# The density, maximum zone-centre phonon frequency without LO shift and mean nearest-neighbour distance of crystals that contain titanium

The following table holds results for 8 crystals that contain titanium, namely their density, maximum zone-centre phonon frequency without LO shift and mean nearest-neighbour distance. These were computed with PBE in Quantum ESPRESSO. No calculation is involved in the mean atomic mass, which is obtained from the formula.

| crystal | structure | mean atomic mass (u) | density (g/cm³) | max. phonon at Γ, no LO shift (cm⁻¹) | mean nearest-neighbour distance (Å) |
|---|---|---|---|---|---|
| TiTaAl5Co | P4/mmm | 53 | 5.8 | 366 | 2.6856 |
| TiZn | CsCl type | 57 | 6.1 | 224 | 2.7206 |
| Ti2N2O | Cc | 28 | 4.4 | 805 | 1.8858 |
| TiTl2CdTe4 | I-42m | 135 | 6.7 | 265 | 2.8838 |
| TiBe | CsCl type | 28 | 3.7 | 472 | 2.5401 |
| TiSiO4 | I4_1md | 23 | 4.1 | 849 | 1.8029 |
| Ba2ZrTiO6 | Amm2 | 51 | 5.9 | 678 | 2.1391 |
| Ba2TiPbO6 | Fm-3m | 63 | 7.1 | 693 | 2.2002 |

The two ends of the mean nearest-neighbour distance column are TiTl2CdTe4, whose value of 2.8838 Å is the largest, and TiSiO4, whose value of 1.8029 Å is the smallest. The maximum zone-centre phonon frequency without LO shift mostly runs against the mean nearest-neighbour distance, so that a larger mean nearest-neighbour distance tends to come with a lower maximum zone-centre phonon frequency without LO shift. One exception is TiTl2CdTe4 compared with TiZn: its mean nearest-neighbour distance is larger, 2.8838 Å against 2.7206 Å, but its maximum zone-centre phonon frequency without LO shift of 265 cm⁻¹ is higher than the 224 cm⁻¹ of TiZn.